### The volume per atom, maximum atomic spin moment, formation energy and band gap on the k-point mesh of crystals that contain zirconium

For 10 crystals that contain zirconium we have calculated the volume per atom, maximum atomic spin moment, formation energy and band gap on the k-point mesh with PBE+U, using VASP 6.6.1, and the results are collected in the following table. Gaps under 0.1 eV are given as zero.

```
crystal            volume per atom (Å³)  max. spin moment of an atom (μB)  formation energy (eV/atom)  gap on the k-point mesh (eV)
ZrMn9O15 (Cm)                     11.07                               4.6                       -2.04                           0.1
Zr2Fe4O9 (P3c1)                   11.64                               4.3                       -2.48                           1.7
EuZr3O4F6 (Fm-3m)                 11.96                               6.7                       -4.04                           2.1
MgZr2MnO6 (R3)                    12.25                               4.6                       -3.32                           3.6
Sr2ZrMnO6 (Fm-3m)                 12.79                               3.0                       -3.12                           2.0
NaZrNiO4 (Imma)                   12.90                               1.4                       -2.35                           0.3
KZrFeF7 (Cmcm)                    15.14                               3.8                       -3.50                           4.1
Zr2FeAgF11 (C2/m)                 15.61                               3.8                       -3.44                           3.4
ZrMnTlF7 (Cmcm)                   15.87                               4.7                       -3.40                           4.7
EuZrS3 (Pnma)                     23.55                               6.7                       -2.09                           0.7
```

The table suggests that the band gap on the k-point mesh generally runs against the formation energy: crystals whose formation energy is higher mostly have a band gap on the k-point mesh that is smaller. The tendency does not hold for ZrMnTlF7 and EuZr3O4F6. With a higher formation energy (-3.40 eV/atom against -4.04 eV/atom), ZrMnTlF7 still has a larger band gap on the k-point mesh (4.7 eV against 2.1 eV).